Density, mean nearest-neighbour distance, minimum direct gap and formation energy of crystals that contain zirconium: calculated values

This table holds calculated density, mean nearest-neighbour distance, minimum direct gap and formation energy for 9 crystals that contain zirconium. The calculations used LDA and were run in GPAW.

| crystal | density (g/cm³) | mean nearest-neighbour distance (Å) | minimum direct gap (eV) | formation energy (eV/atom) |
|---|---|---|---|---|
| ZrSiC2 (P6_3mc) | 4.65 | 1.9574 | 0.8 | 0.0235 |
| CeZrS2O2 (R3m) | 5.17 | 2.3286 | 1.1 | -2.7013 |
| ZrWO5 (I4mm) | 4.49 | 1.8458 | 1.3 | -2.8632 |
| ZrTiGe2O6 (Fm-3m) | 5.23 | 2.0897 | 1.7 | -2.3326 |
| ZrHfPb2O6 (P4/mmm) | 9.48 | 2.2122 | 2.3 | -2.7740 |
| Ba2ZrTiO6 (Amm2) | 6.31 | 2.1089 | 2.9 | -3.5757 |
| ZrSiO4 (I-4m2) | 4.58 | 1.8204 | 3.6 | -3.2543 |
| ZrO2 (I4_1/amd) | 4.98 | 2.0405 | 4.2 | -3.8137 |
| ZrHf3O8 (P-43m) | 9.91 | 2.0683 | 4.3 | -3.8650 |

Crystals with a larger mean nearest-neighbour distance mostly have a higher density as well. CeZrS2O2 does not follow this: its mean nearest-neighbour distance is larger than that of ZrHf3O8 (2.3286 Å against 2.0683 Å), yet its density is lower (5.17 g/cm³ against 9.91 g/cm³). The highest density in the table belongs to ZrHf3O8 (9.91 g/cm³), the lowest to ZrWO5 (4.49 g/cm³).